We start from 7 crystals of space group Pmmn. For each of them the table gives the density of states near the Fermi level, lattice parameter b and lattice parameter c, calculated at the HSE06 level with the unnamed plane-wave code.

| crystal | DOS within 0.2 eV of the Fermi level (states/eV per atom) | b (Å) | c (Å) |
|---|---|---|---|
| Ag3Sn | 0.21 | 6.10 | 5.233 |
| Cu3Sn | 0.21 | 5.48 | 4.831 |
| VCu3 | 0.30 | 5.43 | 4.247 |
| Ni3Mo | 0.46 | 4.93 | 4.402 |
| AgAu | 0.22 | 4.79 | 5.069 |
| AgPd | 0.27 | 4.68 | 4.850 |
| CuAg | 0.22 | 4.53 | 4.789 |

Compare the lattice parameter c with the density of states near the Fermi level: where the first is larger, the second is usually lower. Compare AgAu with Cu3Sn. Although AgAu has the larger lattice parameter c of the two (5.069 Å against 4.831 Å), its density of states near the Fermi level of 0.22 states/eV per atom is higher than the 0.21 states/eV per atom of Cu3Sn. Split the table into the 4 crystals that contain silver and the rest. The mean density of states near the Fermi level is 0.23 states/eV per atom in the first group and 0.32 states/eV per atom in the second.